## Computed values of change in volume per atom and distance to the site's neighbours, point defects in crystals that contain germanium

For 10 point defects in crystals that contain germanium, we calculated the change in volume per atom and distance to the site's neighbours with PBE, using VASP 6.6.1. The results are collected in the following table.

```
crystal	crystal structure	defect	change in volume (%)	mean distance to neighbours (Å)
Si2GeN4	Cc	Bi-doped, cell of 28 atoms	5.028	2.1727
Si3Ge4Sn	Amm2	12.5% Bi, −2.4% biaxial strain in the (010) plane	4.144	2.7043
Ge7C	P-43m	Si-doped, cell of 32 atoms	3.014	2.4905
SiGeO4	Cmmm	B-doped, cell of 24 atoms	2.140	1.9996
Si3Ge3Sn2	Cm	16.7% As	1.905	2.6296
TiGe2SnO6	R3m	Nb-doped, cell of 40 atoms	1.845	2.0290
HfTi2GeO8	P2/m	F-doped, cell of 24 atoms	1.651	2.1380
SiGe2Sn3	P3m1	As-doped, cell of 24 atoms	1.591	2.7044
Si7Ge	R3m	Co-doped, cell of 32 atoms	-1.177	2.2482
SiGe2Pb	P-4m2	25% Ga	-4.343	2.5139
```

There is no clear connection between the change in volume per atom and the distance to the site's neighbours of these crystals.